Mean nearest-neighbour distance, surface energy and work function of 7 films with (101) faces that contain iron, from PBEsol calculations in GPAW.

| crystal | crystal structure | film | mean nearest-neighbour distance (Å) | surface energy (J/m²) | work function (eV) |
|---|---|---|---|---|---|
| CsFe2As2(101) | I4/mmm | 7.2 Å | 2.55 | 0.89 | 3.590 |
| RbFe2As2(101) | I4/mmm | 3.6 Å | 2.54 | 0.96 | 4.217 |
| Zr2Fe(101) | I4/mcm | 8.3 Å | 2.52 | 2.03 | 3.770 |
| BaFe2As2(101) | I4/mmm | 7.5 Å | 2.51 | 1.06 | 3.176 |
| KFe2As2(101) | I4/mmm | 7.1 Å | 2.50 | 1.04 | 3.991 |
| FeGe2(101) | I4/mcm | 7.5 Å | 2.42 | 1.30 | 4.500 |
| Fe2B(101) | I4/mcm | 4.8 Å | 2.05 | 3.11 | 4.459 |

Surface energy ranges from 0.89 J/m² for CsFe2As2(101) to 3.11 J/m² for Fe2B(101). Crystals with a higher surface energy mostly have a smaller mean nearest-neighbour distance.

For Zr2Fe(101) the surface energy is higher than for KFe2As2(101) (2.03 J/m², 1.04 J/m²), but the mean nearest-neighbour distance is larger (2.52 Å, 2.50 Å). Averaged over the 4 crystals that contain arsenic, surface energy is 0.99 J/m². The remaining crystals average 2.15 J/m².